## Films that contain boron: band gap and ionisation energy

The table below lists the band gap and ionisation energy of 15 films that contain boron, all calculated with HSE06@PBE in GPAW 26.7.0. The crystal structures were relaxed beforehand with r2SCAN, not with the method used for these values.

| crystal | crystal structure | film | band gap (eV) | ionisation energy (eV) |
|---|---|---|---|---|
| LiBC(11-20) | P6_3/mmc | 6.9 Å | 1.726 | 4.756 |
| Al2GaB3N6(10-10) | P31m | 12.8 Å | 3.732 | 5.826 |
| BSbO4(100) | I-4 | 4.8 Å | 5.381 | 7.500 |
| BAs(110) | zinc blende | 16.9 Å | 1.063 | 5.428 |
| BN(110) | zinc blende | 7.6 Å | 3.941 | 7.490 |
| RbBSe3(001) | P2_1/c | 11.9 Å | 2.545 | 5.300 |
| TlBS3(010) | P2_1/c | 5.9 Å | 3.091 | 5.339 |
| AlBPN(11-20) | P3m1 | 7.9 Å | 2.505 | 5.638 |
| GaBP2(11-20) | R3m | 7.1 Å | 1.509 | 5.783 |
| GaBN2(11-20) | P3m1 | 7.2 Å | 3.287 | 6.055 |
| GaB2N3(100) | Imm2 | 8.2 Å | 3.479 | 6.720 |
| AlB2N3(010) | Cc | 12.1 Å | 3.806 | 6.162 |
| BP(10-10) | wurtzite | 16.5 Å | 1.201 | 5.289 |
| B4PN3(010) | Cm | 6.8 Å | 2.373 | 6.397 |
| LiBO2(010) | P2_1/c | 6.6 Å | 6.828 | 7.720 |

There is a general tendency for the ionisation energy to be higher when the band gap is larger, but it is a tendency, not a strict rule. RbBSe3(001) and GaBP2(11-20) go against the trend. The band gap is larger for RbBSe3(001) (2.545 eV versus 1.509 eV), but the ionisation energy of RbBSe3(001) (5.300 eV) is lower than that of GaBP2(11-20) (5.783 eV).